Maximum shift of a host atom and maximum gap near the Fermi level for a set of point defects in crystals that contain sulfur

The following values of the maximum shift of a host atom and maximum gap near the Fermi level refer to 7 point defects in crystals that contain sulfur and were obtained from PBE+D3(BJ) calculations performed with VASP 6.6.1.

| crystal | crystal structure | defect | max. shift of a host atom (Å) | max. gap near the Fermi level (eV) |
|---|---|---|---|---|
| In4TeSe2S | P3m1 | Se-on-In antisite (site 3 of 4), cell of 32 atoms | 1.6 | 0.399 |
| Sb4Te4SeS | Pm | Cu interstitial, cell of 31 atoms | 0.3 | 0.386 |
| Al2SeS | R3m | S vacancy, cell of 27 atoms | 0.3 | 1.099 |
| Ga4Se3S | P3m1 | S vacancy, −2.4% biaxial strain in the (0001) plane, cell of 31 atoms | 0.2 | 0.415 |
| Mo2Se3S | P3m1 | Li interstitial, cell of 25 atoms | 0.1 | 0.700 |
| MoS2 | P6_3/mmc | H interstitial, +2.4% biaxial strain in the (0001) plane, cell of 25 atoms | 0.1 | 0.326 |
| Mo4Se3S5 | P3m1 | Se-on-S antisite (site 5 of 5), cell of 36 atoms | 0.0 | 0.581 |

No consistent relation between the maximum gap near the Fermi level and the maximum shift of a host atom can be seen in these data. Of the crystals listed, 3 contain molybdenum. Their maximum shift of a host atom averages 0.1 Å, while the remaining crystals average 0.6 Å. At the upper end of the maximum shift of a host atom values stands the Se-on-In antisite in In4TeSe2S, with 1.6 Å. At the lower end stands the Se-on-S antisite in Mo4Se3S5, with 0.0 Å.